**Band gaps of crystals of space group P3m1 that contain sulfur**

Below are the band gaps of 8 crystals of space group P3m1 that contain sulfur. The calculations used LDA (VWN) as implemented in FLEUR. The geometries used here come from earlier relaxations with PBE. Unlike the other columns, the mean atomic mass is fixed by the formula alone.

| crystal | mean atomic mass (u) | band gap (eV) |
|---|---|---|
| Hg6TeSe2S3 | 132 | 0.000 |
| Hg2SeS | 128 | 0.000 |
| Cd6TeSe2S3 | 88 | 0.000 |
| Cd3SnSe2S2 | 85 | 0.668 |
| ZnCd3Se2S2 | 78 | 0.470 |
| LaLuSO2 | 76 | 2.553 |
| CdZnS2 | 60 | 1.071 |
| MgZn5S6 | 45 | 1.868 |

Crystals with a larger band gap mostly have a lower mean atomic mass. The tendency does not hold for Cd3SnSe2S2 and ZnCd3Se2S2. Although Cd3SnSe2S2 has a larger band gap (0.668 eV against 0.470 eV), its mean atomic mass of 85 u is higher than the 78 u of ZnCd3Se2S2. The mean band gap is 0.228 eV among the 5 crystals that contain selenium and 1.831 eV among the rest.